## Computed elastic constant C11, density, elastic constant C13 and maximum zone-centre phonon frequency without LO shift for crystals that contain lithium

The table holds 10 crystals that contain lithium with their elastic constant C11, density, elastic constant C13 and maximum zone-centre phonon frequency without LO shift, all calculated with SevenNet-l3i5 using SevenNet.

| crystal | structure | C11 (GPa) | density (g/cm³) | C13 (GPa) | max. phonon at Γ, no LO shift (cm⁻¹) |
|---|---|---|---|---|---|
| LiGaS2 | P3m1 | 41.3 | 2.6 | 9.3 | 453.10 |
| Li2TaNbO6 | P4/m | 223.3 | 5.4 | 47.8 | 858.94 |
| Li2NbVS6 | R-3 | 84.6 | 3.3 | 48.6 | 404.10 |
| LiScCu2O4 | P4/mmm | 332.7 | 4.9 | 17.0 | 673.37 |
| LiNbS3 | R-3 | 69.4 | 3.2 | 20.8 | 371.80 |
| LiTlIr2 | P6_3/mmc | 133.1 | 14.5 | 113.1 | 408.43 |
| Li2NbAsO6 | R-3 | 301.6 | 4.6 | 108.3 | 820.78 |
| LiScF4 | R-3m | 138.5 | 3.1 | 32.7 | 491.96 |
| LiAl2Cu2 | P4/nmm | 47.3 | 3.9 | 61.5 | 367.12 |
| LiInS2 | I4_1/amd | 98.6 | 4.0 | 28.8 | 283.76 |

I get the lowest elastic constant C11 for LiGaS2 (41.3 GPa) and the highest elastic constant C11 for LiScCu2O4 (332.7 GPa). Crystals with a higher elastic constant C11 mostly have a higher maximum zone-centre phonon frequency without LO shift as well, though not in every case. One exception is LiInS2: its elastic constant C11 is higher than that of LiGaS2 (98.6 GPa against 41.3 GPa), yet its maximum zone-centre phonon frequency without LO shift is lower (283.76 cm⁻¹ against 453.10 cm⁻¹). The 3 crystals that contain oxygen have a mean elastic constant C11 of 285.9 GPa, the others one of 87.5 GPa.